## Band gaps computed for a set of crystals with the cubic perovskite structure

The table lists the band gaps of 7 crystals with the cubic perovskite structure, calculated with LDA+SOC in the unnamed code. The mean atomic mass followed from the formula and was not part of the calculated results.

```
crystal  mean atomic mass (u)  band gap (eV)
CsPbI3                    144           0.03
CsPbBr3                   116           0.18
CsPbCl3                    89           0.52
BaSnO3                     61           0.83
BaZrO3                     55           3.10
TlCdF3                     75           3.42
RbZnF3                     42           3.60
```

- As a tendency, the band gap was smaller for crystals with a higher mean atomic mass.
- Against this tendency, the band gap of TlCdF3 (3.42 eV) was larger than that of BaSnO3 (0.83 eV), even though its mean atomic mass was higher (75 u against 61 u).
- For CsPbCl3 0.52 eV, CsPbBr3 0.18 eV, CsPbI3 0.03 eV, in which one element moved down its group, the band gap went down at every step.